**Crystals of three elements compared by formation energy and maximum zone-centre phonon frequency without LO shift**

Collected below are 6 crystals of three elements and their formation energy and maximum zone-centre phonon frequency without LO shift, each value the result of a PBE calculation in GPAW.

| crystal | structure | formation energy (eV/atom) | max. phonon at Γ, no LO shift (cm⁻¹) |
|---|---|---|---|
| HfTiO4 | P-4m2 | -3.10 | 685.50 |
| GeSnO4 | Cmmm | -1.58 | 755.57 |
| Cs2PdCl4 | P4/mmm | -1.46 | 304.15 |
| Li2GaPt | F-43m | -0.65 | 416.94 |
| Zn3Te2S | I-4m2 | -0.54 | 255.64 |
| SnPbSe2 | R-3m | -0.49 | 136.73 |

Where the formation energy is higher, the maximum zone-centre phonon frequency without LO shift is mostly lower. GeSnO4 and HfTiO4 go against this tendency. GeSnO4 has the higher formation energy (-1.58 eV/atom against -3.10 eV/atom), yet its maximum zone-centre phonon frequency without LO shift is higher than that of HfTiO4: 755.57 cm⁻¹ compared with 685.50 cm⁻¹. Looking at formation energy alone, SnPbSe2 leads with -0.49 eV/atom, and HfTiO4 trails with -3.10 eV/atom.